We computed the band gap and formation energy of 6 crystals that contain sodium with PBE in GPAW. The values are listed below. No calculation is needed for the mean atomic mass, which follows from the formula.

```json
[
  {"crystal": "Na6CS", "structure": "P-6m2", "mean atomic mass (u)": 22.75, "band gap (eV)": 0.00, "formation energy (eV/atom)": 0.1250},
  {"crystal": "NaLi2Co3O6", "structure": "C2/m", "mean atomic mass (u)": 25.81, "band gap (eV)": 0.96, "formation energy (eV/atom)": -1.3861},
  {"crystal": "Na3Ta2AgSb2O12", "structure": "R3", "mean atomic mass (u)": 48.71, "band gap (eV)": 2.07, "formation energy (eV/atom)": -1.9226},
  {"crystal": "Na2OsS4", "structure": "P-62m", "mean atomic mass (u)": 52.06, "band gap (eV)": 0.00, "formation energy (eV/atom)": -0.4102},
  {"crystal": "Na3Bi2PS6", "structure": "P-3m1", "mean atomic mass (u)": 59.19, "band gap (eV)": 0.18, "formation energy (eV/atom)": -0.6009},
  {"crystal": "NaAlAg3", "structure": "P6/mmm", "mean atomic mass (u)": 74.72, "band gap (eV)": 0.00, "formation energy (eV/atom)": -0.0546}
]
```

For the 3 crystals that contain sulfur, the mean band gap comes to 0.06 eV. The other crystals give a mean of 1.01 eV. In most cases, a higher formation energy goes together with a smaller band gap.